Results for crystals of space group I4/mmm: volume per atom, density and elastic constant C12

Below are calculated values for 15 crystals of space group I4/mmm. The table gives the volume per atom, density and elastic constant C12, computed with MACE-MPA-0 in MACE.

```
crystal,volume per atom (Å³),density (g/cm³),C12 (GPa)
SrSi2,28.1,2.829,27.9
ZnPb2S3,26.3,6.059,27.1
LaCu2PS2,22.9,4.369,43.5
HoOs2Sn2,21.6,12.025,113.6
HoIr2Sn2,21.2,12.324,113.8
Ba3In2O6,18.1,6.150,92.7
Ag2HgO2,16.5,9.039,41.8
LiPt8,15.2,19.082,150.1
Sr2WO4,14.8,6.761,76.4
Al2TeO2,14.6,4.873,121.3
Ni2PtSi6,14.5,6.137,118.2
NiCuIr2,13.0,16.165,215.5
Fe2Ni3,11.3,8.432,79.9
Nb2CrN3,10.5,7.398,313.6
Ti3Nb2N5,10.1,6.543,275.0
```

The volume per atom and the elastic constant C12 tend to move in opposite directions. A larger volume per atom usually comes with a lower elastic constant C12. An exception to the trend: LiPt8 has a larger volume per atom than Fe2Ni3 (15.2 Å³ against 11.3 Å³), but a higher elastic constant C12 (150.1 GPa against 79.9 GPa).